Crystals that contain strontium: band gaps

Calculations with G0W0@PBE in VASP provided the band gaps for the 7 crystals that contain strontium in the following table. All calculations use structures relaxed beforehand with PBEsol. Mean atomic masses were obtained from the formulas, not from the calculations.

| crystal | structure | mean atomic mass (u) | band gap (eV) |
|---|---|---|---|
| SrLaInO4 | I4mm | 57.91 | 4.43 |
| SrWO4 | I4_1/a | 55.91 | 6.49 |
| SrCaF4 | P4/nmm | 33.95 | 10.35 |
| Sr2TiO4 | I4/mmm | 41.01 | 3.86 |
| BaSrHfTiO6 | Pmm2 | 54.73 | 4.29 |
| BaSrTi2O6 | P4mm | 41.67 | 3.35 |
| SrTaSbO6 | F-43m | 54.04 | 4.86 |

For band gap, the extremes are SrCaF4 with 10.35 eV and BaSrTi2O6 with 3.35 eV. In this set of crystals, the mean atomic mass does not follow the band gap in any clear way. A mean band gap of 3.83 eV holds for the 3 crystals that contain titanium, against 6.53 eV for all others.